**Calculated elastic constant C44, Debye temperature and elastic constant C12 for crystals that contain tellurium**

We calculated the elastic constant C44, Debye temperature and elastic constant C12 of 10 crystals that contain tellurium with Stillinger-Weber, using LAMMPS 22 Jul 2025, and the results are collected in the table.

| crystal | C44 (GPa) | elastic Debye temperature (K) | C12 (GPa) |
|---|---|---|---|
| Cd6Hg2Te6SeS (R3m) | 18.7 | 189.4 | 31.57 |
| ZnCd4Te3Se2 (R3m) | 22.4 | 217.8 | 33.04 |
| Cd6TeSe3S2 (P3m1) | 28.8 | 257.6 | 33.31 |
| Hg5Te4S (R3m) | 14.0 | 146.3 | 36.71 |
| Hg4Te3Se (I-42m) | 18.6 | 144.1 | 36.79 |
| Hg3TeS2 (P3m1) | 17.7 | 164.7 | 43.32 |
| Hg6TeSeS4 (P3m1) | 18.7 | 176.8 | 47.35 |
| Zn4Te3Se (P-43m) | 30.2 | 239.1 | 50.80 |
| Zn4CdTe2S3 (R3m) | 27.9 | 310.1 | 76.80 |
| Zn7HgTe2S6 (P3m1) | 25.6 | 309.2 | 90.17 |

- As a rule, though not a strict one, the crystals with a higher Debye temperature are also those with a higher elastic constant C44.
- One exception is Zn4CdTe2S3 compared with Zn4Te3Se. Although the Debye temperature of Zn4CdTe2S3 is higher, at 310.1 K against 239.1 K, its elastic constant C44 of 27.9 GPa is lower than the 30.2 GPa of Zn4Te3Se.
- Among the crystals, 4 contain zinc. Their mean Debye temperature is 269.1 K, whereas that of the others is 179.8 K.